## Films with (100) faces that contain gold: mean nearest-neighbour distance and work function

The table lists the mean nearest-neighbour distance and work function of 9 films with (100) faces that contain gold, calculated with r2SCAN in the unnamed plane-wave code.

| crystal | crystal structure | film | mean nearest-neighbour distance (Å) | work function (eV) |
|---|---|---|---|---|
| Zn5Ga5Cu3Au2Ir5(100) | – | 10 Å, Au at the surface | 2.57 | 4.623 |
| LaCuAuGe2(100) | I-4m2 | 10.7 Å | 2.65 | 3.981 |
| AuSn2(100) | Pbca | 6.9 Å | 2.72 | 4.145 |
| AgAu2Pt3(100) | C2 | 4.6 Å | 2.74 | 5.384 |
| InAu3Sb2(100) | I4/mmm | 5.9 Å | 2.75 | 4.555 |
| AuPdSn8(100) | C222 | 13.2 Å | 2.75 | 4.322 |
| SrZnAu5(100) | I-4m2 | 10.7 Å | 2.79 | 4.505 |
| AgAu3(100) | I4/mmm | 8.1 Å | 2.86 | 4.793 |
| Zr2Au(100) | I4/mmm | 6.6 Å | 2.88 | 3.443 |

No clear trend links work function and mean nearest-neighbour distance across these crystals. The mean nearest-neighbour distance is largest for Zr2Au(100) (2.88 Å) and smallest for Zn5Ga5Cu3Au2Ir5(100) (2.57 Å).